Defect formation energy and maximum shift of a host atom for a set of point defects in crystals that contain aluminium

Given: the defect formation energy and maximum shift of a host atom of 13 point defects in crystals that contain aluminium, as calculated with PET-OMat-S in UPET 0.3.1.

```
crystal	crystal structure	defect	defect formation energy (eV)	max. shift of a host atom (Å)
AlGa	Pm	Al vacancy (next to 8 Al and 4 Ga), cell of 31 atoms	0.50	0.154
ScAlInAs3	P3m1	In interstitial, cell of 25 atoms	0.97	2.236
ZrHfAl4C5	R3m	C vacancy (site 5 of 5), cell of 32 atoms	0.64	0.373
AlAgO2	P6_3/mmc	H interstitial, cell of 33 atoms	1.37	0.077
Ti2AlCu	Pmmm	Cu-on-Al antisite, cell of 32 atoms	0.83	0.038
AlFe	CsCl type	Al-on-Fe antisite, cell of 32 atoms	1.37	0.117
Al3Ga2InN6	Cm	Al vacancy (site 3 of 3), cell of 35 atoms	9.00	0.290
Al2Se3	Cc	Al vacancy (site 2 of 2), cell of 29 atoms	1.61	1.254
Al2GaIn3N6	P3m1	Al-on-In antisite (site 2 of 3), cell of 36 atoms	-3.24	0.235
YAl2	cubic Laves	Y-on-Al antisite, cell of 24 atoms	3.60	0.084
Al3GaO6	R3	Li interstitial, cell of 41 atoms	0.57	0.228
Sc3AlN4	R-3m	Sc-on-Al antisite, cell of 32 atoms	-1.33	0.072
Al3In2As5	C2	In-on-As antisite (site 3 of 3), cell of 40 atoms	2.86	0.223
```

The maximum shift of a host atom gives no clear guide to the defect formation energy here. Of these, the Al vacancy in Al3Ga2InN6 has the highest defect formation energy (9.00 eV) and the Al-on-In antisite in Al2GaIn3N6 the lowest defect formation energy (-3.24 eV). The defects are neutral, and their energies are for atoms exchanged with the pure elements.